The table lists the maximum zone-centre phonon frequency without LO shift and density of 17 crystals of space group Amm2 that contain oxygen. All values were calculated with r2SCAN in the unnamed plane-wave code.

```
crystal     max. phonon at Γ, no LO shift (cm⁻¹)  density (g/cm³)
CsNO                                      1483.7            4.304
SrCaTi2O6                                  788.0            4.505
KNbO3                                      606.2            4.591
BaCaTi2O6                                  766.6            5.002
BaCaZr2O6                                  772.2            5.220
MgZnSn4O10                                 752.6            5.775
CsLaZr2O6                                  722.2            6.225
KLaRu2O6                                   829.8            6.468
SrTi2PbO6                                  724.9            6.587
CaHf2SnO6                                  795.4            7.230
BaCaHf2O6                                  795.7            7.383
ZrTiPb2O6                                  802.3            7.844
RbTaO3                                     541.4            7.865
NbInPb2O6                                  744.0            8.207
NbGaPb2O6                                  705.3            8.682
ScTaPb2O6                                  749.9            8.845
HfTiPb2O6                                  802.5            9.041
```

- The highest maximum zone-centre phonon frequency without LO shift belongs to CsNO, at 1483.7 cm⁻¹. The lowest maximum zone-centre phonon frequency without LO shift belongs to RbTaO3, at 541.4 cm⁻¹.
- No consistent relation between the density and the maximum zone-centre phonon frequency without LO shift appears in this set.
- The maximum zone-centre phonon frequency without LO shift increases step by step in BaCaTi2O6 766.6 cm⁻¹, BaCaZr2O6 772.2 cm⁻¹, BaCaHf2O6 795.7 cm⁻¹. Only one element changes, down the group.